### The band gap and effective hole mass of crystals that contain sulfur, calculated

Calculated values of band gap and effective hole mass follow for 11 crystals that contain sulfur. Method: r2SCAN. Program: GPAW. The mean atomic mass comes from the formula, not from the calculations.

| crystal | band gap (eV) | mean atomic mass (u) | hole mass (mₑ) |
|---|---|---|---|
| Zn3BeS4 (P3m1) | 3.213 | 41.7 | 0.53 |
| MgS (zinc blende) | 4.142 | 28.2 | 0.73 |
| Bi2SeSI2 (Pmc2_1) | 1.910 | 130.5 | 1.57 |
| ZnHgS2 (Pmc2_1) | 1.026 | 82.5 | 0.32 |
| Zr2Si2SO7 (Cm) | 3.262 | 31.9 | 1.58 |
| CsCu3S2 (P-3m1) | 1.791 | 64.6 | 0.69 |
| HgPb3S4 (P3m1) | 1.092 | 118.8 | 0.69 |
| Zn3SeS2 (I-4m2) | 2.362 | 56.5 | 0.38 |
| Rb2Pt3Se2S2 (Fmm2) | 1.427 | 108.7 | 0.92 |
| SrSeS (Cmmm) | 1.230 | 66.2 | 0.83 |
| CsRbCu2S4 (Amm2) | 1.047 | 59.2 | 2.51 |

The smallest effective hole mass is that of ZnHgS2, 0.32 mₑ. The largest is that of CsRbCu2S4, 2.51 mₑ. The effective hole mass and the band gap show no obvious connection here. Taking the 3 crystals that contain zinc, the effective hole mass averages 0.41 mₑ, against 1.19 mₑ for the remainder. Bi2SeSI2 and Zr2Si2SO7 have nearly the same effective hole mass (1.57 mₑ and 1.58 mₑ) but clearly different band gap: 1.910 eV against 3.262 eV.

Not all of these crystals need be possible to make. Some of them exist only on paper, and calculations like these cannot tell which.